**Band gaps across crystals of space group C2/m**

We ran HSE06 calculations in VASP on 10 crystals of space group C2/m, and the table shows the resulting band gaps. Structure relaxation was done separately with PBEsol before the calculations shown here. The mean atomic mass is not a result of the calculations but follows directly from the chemical formula.

| crystal | band gap (eV) | mean atomic mass (u) |
|---|---|---|
| Pb5TeSe4 | 0.777 | 147.95 |
| TiZnO3 | 4.729 | 32.25 |
| Te | 0.000 | 127.60 |
| SnPb2TeS2 | 0.500 | 120.80 |
| Sn2Sb2Te5 | 0.000 | 124.33 |
| KTlO | 1.851 | 86.49 |
| Y2ScAlN4 | 1.290 | 38.22 |
| YAl2Cu3O6 | 3.488 | 35.79 |
| Sc3Al2InN6 | 1.962 | 32.31 |
| Li5TaO5 | 5.326 | 26.88 |

TiZnO3 and Sc3Al2InN6 match closely in mean atomic mass (32.25 u versus 32.31 u) but are well apart in band gap, where TiZnO3 has 4.729 eV and Sc3Al2InN6 has 1.962 eV. There is a general tendency for the band gap to be smaller in crystals whose mean atomic mass is higher, with some exceptions. Pb5TeSe4 and Sn2Sb2Te5 break the pattern: Pb5TeSe4 has the higher mean atomic mass of the two (147.95 u versus 124.33 u), and still its band gap (0.777 eV) is larger than that of Sn2Sb2Te5 (0.000 eV). Splitting the table helps here: the 4 crystals that contain oxygen reach a mean band gap of 3.849 eV, and the remaining ones 0.755 eV. The calculations cannot confirm that all of these crystals can be produced, and some of them have so far existed only on paper.